We calculate the mean nearest-neighbour distance and bulk modulus of 10 crystals that contain cobalt with PET-OMat-S, using UPET, and collect the results below. The mean atomic mass does not come from the calculations. It follows directly from the formula.

```
crystal      structure  mean nearest-neighbour distance (Å)  mean atomic mass (u)  bulk modulus (GPa)
LaCoAgSi2        I-4m2                                2.614                  72.4                 103
CoCu4AgSn2         R3m                                2.605                  82.3                 111
Co3AuSn4          P2/m                                2.583                 106.1                 104
CoOsSb4           P2/m                                2.578                 122.7                 110
Co4NiCu2Ru        P2/m                                2.517                  65.3                 177
Al6Co3Ni2Ag      P-3m1                                2.473                  47.0                 146
MnFeCoNi          Pmmn                                2.439                  57.1                 153
Al3CoCu           P3m1                                2.434                  40.7                 120
CoNiRuSi6         I4mm                                2.345                  43.0                 150
Co3SiGe           P3m1                                2.321                  55.5                 175
```

Crystals with a larger mean nearest-neighbour distance mostly have a lower bulk modulus. One exception is Co4NiCu2Ru compared with Al3CoCu. Its mean nearest-neighbour distance is larger (2.517 Å against 2.434 Å), while its bulk modulus is higher (177 GPa against 120 GPa). At 177 GPa, the bulk modulus of Co4NiCu2Ru is the highest in the set. LaCoAgSi2 has the lowest, 103 GPa. For the 4 crystals that contain nickel, the bulk modulus averages 156 GPa. The rest average 120 GPa.